For 8 crystals that contain silicon, the minimum direct gaps given below were calculated with HLE16 using VASP 6.6.1. Before these calculations, the structures had been relaxed using r2SCAN. The mean atomic mass is determined by the formula and is independent of the calculations.

| crystal | minimum direct gap (eV) | mean atomic mass (u) |
|---|---|---|
| SiGe (P-6m2) | 0.9 | 50.36 |
| Si4Sn (C2/m) | 1.1 | 46.21 |
| SiGe (zinc blende) | 1.7 | 50.36 |
| Si4Ge (C2/m) | 1.7 | 36.99 |
| SiC (P6_3mc) | 4.1 | 20.05 |
| Sc2SiSnO7 (Cm) | 4.5 | 31.70 |
| SiC2N4 (Pn-3m) | 4.8 | 15.45 |
| SiC (zinc blende) | 5.2 | 20.05 |

A larger minimum direct gap tends to go with a lower mean atomic mass, although not in every case. One departure from the trend concerns SiGe (zinc blende) and Si4Sn. The minimum direct gap is 1.7 eV for SiGe (zinc blende) and 1.1 eV for Si4Sn, while the mean atomic mass is 50.36 u and 46.21 u respectively, so the mean atomic mass of SiGe (zinc blende) is higher. The mean minimum direct gap is 4.7 eV for the 3 crystals that contain carbon and 2.0 eV for all other crystals in the table. The minimum direct gap ranges from 0.9 eV for SiGe (P-6m2) to 5.2 eV for SiC (zinc blende).